For 8 crystals of three elements, the table lists effective electron mass and effective hole mass as calculated at the PW91 level in SIESTA 5.4.2. I took the structures from an earlier relaxation at the r2SCAN level.

```
crystal             electron mass (mₑ)  hole mass (mₑ)
CaNb2O6 (P4_2/mnm)               1.261             2.5
NiWO4 (P2/c)                     0.947             2.4
AlGaS3 (Cc)                      0.354             1.4
Sr3Hf2O7 (I4/mmm)                0.494             1.4
LaAlO3 (I4/mcm)                  0.561             1.3
HfSnS4 (Imma)                    0.187             0.7
Mg4TeS3 (Pm)                     0.231             0.7
ZnCd7Se8 (P3m1)                  0.070             0.2
```

- Of all entries, CaNb2O6 shows the largest effective electron mass (1.261 mₑ) and ZnCd7Se8 the smallest (0.070 mₑ).
- I see a general tendency for effective hole mass and effective electron mass to increase together.
- AlGaS3 goes against this. Its effective hole mass is larger than that of LaAlO3 (1.4 mₑ against 1.3 mₑ), yet its effective electron mass is smaller (0.354 mₑ against 0.561 mₑ).
- The 4 crystals that contain oxygen have a mean effective electron mass of 0.816 mₑ, against 0.210 mₑ for the others.